# The elastic constant C11, Young's modulus and formation energy of crystals of space group P-6m2

For 14 crystals of space group P-6m2, the elastic constant C11, Young's modulus and formation energy were calculated with PET-MAD-S 1.6 using UPET, and the results are collected in the following table.

| crystal | C11 (GPa) | Young's modulus (GPa) | formation energy (eV/atom) |
|---|---|---|---|
| TaV2N3 | 608.3 | 586.20 | −1.343 |
| TiTa2CN2 | 500.4 | 410.50 | −1.160 |
| Hf2NbMoN4 | 472.5 | 405.71 | −1.359 |
| Hf2Mo2CN3 | 448.6 | 426.90 | −0.880 |
| AlRuWC | 394.5 | 273.07 | 0.022 |
| NbVRuC | 382.1 | 196.50 | −0.400 |
| ScV2N2Cl | 249.9 | 230.41 | −1.284 |
| Ti4InSbC2 | 236.5 | 208.32 | −0.829 |
| MgZr4GeC2 | 211.2 | 149.84 | −0.754 |
| Ba2AuPtAs2 | 114.9 | 76.40 | −1.102 |
| LaMg2Te3F | 108.7 | 76.98 | −1.915 |
| MgZnGeSb2 | 70.3 | 24.46 | −0.014 |
| BaLiSb | 67.4 | 52.10 | −1.100 |
| KSr2AsBr2 | 42.6 | 36.62 | −1.874 |

The Young's modulus ranges from 24.46 GPa for MgZnGeSb2 to 586.20 GPa for TaV2N3. Sorting the crystals by Young's modulus reveals a general tendency for the elastic constant C11 to be higher where the Young's modulus is higher. A counterexample is provided by Hf2Mo2CN3, whose Young's modulus of 426.90 GPa is higher than the 410.50 GPa of TiTa2CN2, while its elastic constant C11 of 448.6 GPa is lower than that of TiTa2CN2, which is 500.4 GPa.